This table collects PBE results for the maximum shift of a host atom and gap between filled and empty levels of 17 point defects in crystals that contain selenium. I performed the calculations with GPAW.

```
crystal      crystal structure                                                                         defect  max. shift of a host atom (Å)  gap between filled and empty levels (eV)
Hf3Se2S4                     –                        Se-on-S antisite (site 2 of 4), sheet, cell of 27 atoms                          0.021                                     0.897
Ge2Sn2Se3S                 R3m                                             Sn-on-S antisite, cell of 32 atoms                          0.192                                     0.000
Cd4SeS3                  P-43m                                                   Se vacancy, cell of 31 atoms                          0.593                                     1.462
Zn2TeSe                   P3m1                                    Zn vacancy (next to 4 Se), cell of 31 atoms                          0.138                                     0.000
PtSe2                        –                                            Pt vacancy, sheet, cell of 35 atoms                          0.651                                     0.453
WSeS                         –                                      S-on-Se antisite, sheet, cell of 36 atoms                          0.049                                     1.684
Cd2HgSeS2                 P3m1  Hg-on-Se antisite, +1.6% biaxial strain in the (0001) plane, cell of 24 atoms                          0.418                                     0.162
BaPbSeS                    R3m                                              Pb interstitial, cell of 29 atoms                          1.520                                     0.600
Na2SeO4                   Fddd                                              Na interstitial, cell of 29 atoms                          0.466                                     0.519
GeSb2Te2Se2                  –                      Ge-on-Sb antisite (next to 6 Te), sheet, cell of 28 atoms                          0.258                                     0.000
LiBiSe2                   R-3m                                            Li-on-Bi antisite, cell of 28 atoms                          0.243                                     0.000
Ba3Se2S                  P-6m2                                              Se interstitial, cell of 37 atoms                          1.317                                     1.610
LiGaSe2                    R3m                                                   Ga vacancy, cell of 27 atoms                          1.386                                     0.066
SnPbSeS                    R3m                                               H interstitial, cell of 29 atoms                          0.461                                     0.000
WTeSe                        –                                            Te vacancy, sheet, cell of 35 atoms                          0.221                                     1.063
Ga2Se3                      Cc                                               H interstitial, cell of 31 atoms                          0.191                                     0.000
CdPbSeS                    R3m                                             Se-on-S antisite, cell of 28 atoms                          0.076                                     0.603
```

Of all entries, the Pb interstitial in BaPbSeS has the largest maximum shift of a host atom (1.520 Å) and the Se-on-S antisite in Hf3Se2S4 the smallest (0.021 Å). In these data, knowing the gap between filled and empty levels of a crystal says little about its maximum shift of a host atom. A nearly identical gap between filled and empty levels (0.600 eV for the Pb interstitial in BaPbSeS, 0.603 eV for the Se-on-S antisite in CdPbSeS) does not imply a similar maximum shift of a host atom: the values are 1.520 Å and 0.076 Å.